Here are 9 crystals of space group P4/mmm with their elastic constant C33, Young's modulus and elastic constant C11. Every value was computed with PET-OMat-S, and the runs were done in UPET 0.3.1.

| crystal | C33 (GPa) | Young's modulus (GPa) | C11 (GPa) |
|---|---|---|---|
| Zn2NiHg | 64.2 | 33 | 96.1 |
| Ba2TaAlSe6 | 81.3 | 77 | 113.1 |
| InFe2Co | 195.5 | 142 | 169.0 |
| AlNiCu2 | 201.6 | 162 | 191.6 |
| SrFe2SnO6 | 225.9 | 178 | 206.9 |
| Ni3PtMo4 | 290.6 | 252 | 291.6 |
| Fe2PdPt | 265.4 | 212 | 297.4 |
| MnNi3Pt2 | 211.3 | 198 | 313.0 |
| Co6WMo | 359.5 | 318 | 360.5 |

There is a general tendency for a higher elastic constant C33 to come with a higher Young's modulus, with some exceptions. An exception to this trend shows up with MnNi3Pt2 and SrFe2SnO6. Although MnNi3Pt2 has the higher Young's modulus of the two (198 GPa against 178 GPa), its elastic constant C33 is lower, at 211.3 GPa against 225.9 GPa. Among these crystals, Co6WMo has the highest Young's modulus, at 318 GPa, while Zn2NiHg has the lowest Young's modulus, at 33 GPa.